Summary of calculated mean nearest-neighbour distance, density and Poisson's ratio in crystals that contain zinc

This table covers 13 crystals that contain zinc. The mean nearest-neighbour distance, density and Poisson's ratio shown for each were computed with MACE-MPA-0, and the runs were done in MACE 0.3.16. Not every crystal here is known to be makeable. Calculations like these cannot show that, and some of the crystals exist only on paper.

| crystal | structure | mean nearest-neighbour distance (Å) | density (g/cm³) | Poisson's ratio |
|---|---|---|---|---|
| Hf2ZnHgO6 | R32 | 2.0555 | 9.398 | 0.310 |
| ZnInCdNi | P4mm | 2.7774 | 8.427 | 0.420 |
| Eu3Zn6As4P2 | C2/m | 2.5983 | 6.273 | 0.276 |
| MgZn4O5 | R-3m | 2.1550 | 6.027 | 0.323 |
| ZnCdO2 | P-4m2 | 2.0676 | 5.998 | 0.387 |
| ZnGeSnO4 | Pmma | 2.0671 | 5.637 | 0.349 |
| Zn4CuO5 | Imm2 | 1.9930 | 5.440 | 0.383 |
| ZnCdHgS3 | P3m1 | 2.4657 | 5.367 | 0.348 |
| Zn6Te5Se | P31m | 2.6058 | 5.338 | 0.304 |
| Mg4Zn3O7 | R-3m | 2.1323 | 4.871 | 0.286 |
| Zn2AlPN4 | I-4 | 1.7961 | 4.759 | 0.273 |
| ZnAg2SnS4 | Ama2 | 2.4202 | 4.635 | 0.371 |
| Mg2Zn2CdS5 | R3m | 2.4099 | 3.325 | 0.337 |

In this table there is no clear relation between the Poisson's ratio and the density. Averaged over the 4 crystals that contain cadmium, the Poisson's ratio is 0.373. For the rest of the table it is 0.319.